# Elastic constant C44, density, elastic constant C11 and Debye temperature for a set of crystals of space group P3m1

The table below lists the elastic constant C44, density, elastic constant C11 and Debye temperature of 19 crystals of space group P3m1, calculated with PET-OMat-S in UPET.

| crystal | C44 (GPa) | density (g/cm³) | C11 (GPa) | elastic Debye temperature (K) |
|---|---|---|---|---|
| CrRuN2 | 30 | 6.810 | 231.22 | 336.44 |
| Al3NiPt | 79 | 7.364 | 228.29 | 431.20 |
| HfNb2CN2 | 172 | 9.765 | 438.50 | 539.86 |
| GeSn | 22 | 5.262 | 74.40 | 229.83 |
| YSc3In4N8 | 43 | 5.251 | 196.49 | 378.26 |
| TiMoSi | 55 | 5.902 | 177.27 | 296.81 |
| TiV2MoN4 | 224 | 6.754 | 571.00 | 905.39 |
| YAuS2 | 12 | 5.891 | 72.01 | 159.91 |
| CdHgS2 | 14 | 5.888 | 74.09 | 187.32 |
| ScAlN2 | 63 | 3.295 | 248.10 | 620.19 |
| TaCrN2 | 32 | 9.051 | 268.56 | 322.55 |
| Co3Ni4Ge4 | 37 | 8.568 | 268.34 | 349.21 |
| Zr4Ta2CN5 | 91 | 9.148 | 389.15 | 508.82 |
| Be3HgSeS3 | 32 | 4.750 | 111.52 | 357.49 |
| Ti2VSiC4 | 60 | 3.816 | 278.14 | 596.44 |
| Al6PN5 | 87 | 3.061 | 263.76 | 787.24 |
| NiAuSn2 | 41 | 10.112 | 114.46 | 210.58 |
| Ge6SnPb | 11 | 5.782 | 71.89 | 185.82 |
| Zr2Hf2NbVN6 | 168 | 9.402 | 390.90 | 538.65 |

As a general tendency, rather than a rule, the crystals with a higher Debye temperature are also those with a higher elastic constant C44. The tendency does not hold for CrRuN2 and NiAuSn2. The Debye temperature is 336.44 K for CrRuN2 and 210.58 K for NiAuSn2, but the elastic constant C44 of CrRuN2, 30 GPa, is lower than the 41 GPa of NiAuSn2. The Debye temperature ranges from 159.91 K for YAuS2 to 905.39 K for TiV2MoN4. Among the 3 crystals that contain vanadium, the Debye temperature averages 680.16 K, whereas the remaining crystals average 368.85 K.

It should be borne in mind that these calculations cannot show whether every crystal considered here can be made. Some are known only as hypothetical structures.